### Calculated mean nearest-neighbour distance, density of states near the Fermi level, density and formation energy of crystals of space group P-6m2 that contain arsenic

Below are calculated values of mean nearest-neighbour distance, density of states near the Fermi level, density and formation energy for 14 crystals of space group P-6m2 that contain arsenic. The calculations used PBEsol in GPAW 26.7.0.

| crystal | mean nearest-neighbour distance (Å) | DOS within 0.2 eV of the Fermi level (states/eV per atom) | density (g/cm³) | formation energy (eV/atom) |
|---|---|---|---|---|
| Cd4As2Se | 2.5674 | 0.08 | 5.6 | -0.0938 |
| Mg4CuAs3 | 2.6439 | 0.17 | 3.8 | -0.2225 |
| Y2AlAs3 | 2.7981 | 0.20 | 5.3 | -0.9404 |
| Y2InAs3 | 2.8731 | 0.22 | 6.0 | -0.8986 |
| Zn4CuAs3 | 2.5870 | 0.28 | 6.5 | 0.1167 |
| Mg4AuAs3 | 2.6987 | 0.30 | 5.0 | -0.2657 |
| Y2TlAs3 | 2.8798 | 0.32 | 6.8 | -0.7802 |
| Cd4CuAs3 | 2.7268 | 0.32 | 7.2 | 0.1340 |
| Be4CuAs3 | 2.4033 | 0.33 | 4.7 | 0.3632 |
| Ba2Hf2As3Br3 | 2.8529 | 0.33 | 6.7 | -1.2468 |
| Ca3ZrAs2C | 2.6100 | 0.43 | 3.7 | -0.4897 |
| La2AlAs3 | 2.9048 | 0.51 | 5.8 | -0.8531 |
| Ca3VAs2C | 2.5654 | 0.58 | 3.6 | -0.2583 |
| Mn2AlAs3 | 2.5183 | 0.69 | 6.1 | -0.0801 |

Mn2AlAs3 has the highest density of states near the Fermi level in the table, at 0.69 states/eV per atom. Cd4As2Se has the lowest, at 0.08 states/eV per atom. Knowing the density of states near the Fermi level of a crystal in this table says little about its mean nearest-neighbour distance. Split the table into the 3 crystals that contain aluminium and the rest. The mean density of states near the Fermi level is 0.47 states/eV per atom for the first group and 0.31 states/eV per atom for the second.